For 6 crystals with the hcp structure, the maximum zone-centre phonon frequency without LO shift and lattice parameter c were calculated with optB86b-vdW, using VASP, and the results are collected in the following table.

```
crystal  max. phonon at Γ, no LO shift (cm⁻¹)  c (Å)
Be                                        686   3.57
Ru                                        260   4.26
Pd                                        219   4.60
Pt                                        179   4.74
Ag                                        171   4.74
Zr                                        160   5.14
```

The lattice parameter c is largest for Zr, at 5.14 Å, and smallest for Be, at 3.57 Å. Crystals with a larger lattice parameter c tend, on the whole, to have a lower maximum zone-centre phonon frequency without LO shift.